### Calculated effective hole mass, band gap and effective electron mass for crystals that contain phosphorus

We used VASP with HSE06 to calculate the effective hole mass, band gap and effective electron mass of 11 crystals that contain phosphorus. The table shows what came out.

```json
[
  {"crystal": "MgVPO6 (Cm)", "hole mass (mₑ)": 5.40, "band gap (eV)": 3.9, "electron mass (mₑ)": 2.349},
  {"crystal": "Ba4BiPS (I4mm)", "hole mass (mₑ)": 0.68, "band gap (eV)": 1.0, "electron mass (mₑ)": 0.157},
  {"crystal": "AlInP2 (P3m1)", "hole mass (mₑ)": 0.33, "band gap (eV)": 2.2, "electron mass (mₑ)": 0.353},
  {"crystal": "ZnAlPSe (R3m)", "hole mass (mₑ)": 0.33, "band gap (eV)": 2.9, "electron mass (mₑ)": 0.349},
  {"crystal": "Ba4BiPO (I4mm)", "hole mass (mₑ)": 0.31, "band gap (eV)": 1.1, "electron mass (mₑ)": 0.258},
  {"crystal": "Ba2Ca2BiPS (I4mm)", "hole mass (mₑ)": 0.30, "band gap (eV)": 1.0, "electron mass (mₑ)": 0.263},
  {"crystal": "B4SbP3 (I-42m)", "hole mass (mₑ)": 0.27, "band gap (eV)": 1.7, "electron mass (mₑ)": 0.298},
  {"crystal": "Be2GeSnP4 (I-4)", "hole mass (mₑ)": 0.26, "band gap (eV)": 1.6, "electron mass (mₑ)": 0.350},
  {"crystal": "Al3GaSb3P (R3m)", "hole mass (mₑ)": 0.20, "band gap (eV)": 1.0, "electron mass (mₑ)": 0.159},
  {"crystal": "AlGa3Sb3P (R3m)", "hole mass (mₑ)": 0.14, "band gap (eV)": 0.7, "electron mass (mₑ)": 0.161},
  {"crystal": "MgSnBiP (I2_12_12_1)", "hole mass (mₑ)": 0.12, "band gap (eV)": 0.5, "electron mass (mₑ)": 0.057}
]
```

The largest band gap we found belongs to MgVPO6, at 3.9 eV. The smallest belongs to MgSnBiP, at 0.5 eV. Most of the time, the crystals whose effective electron mass is larger are also the ones whose band gap is larger. One case that goes against this is AlGa3Sb3P compared with Ba4BiPS. With an effective electron mass of 0.161 mₑ against 0.157 mₑ, AlGa3Sb3P has the larger effective electron mass, but its band gap of 0.7 eV is smaller than the 1.0 eV of Ba4BiPS.

Whether all of these crystals can be made is not something these calculations answer, and a few exist only on paper.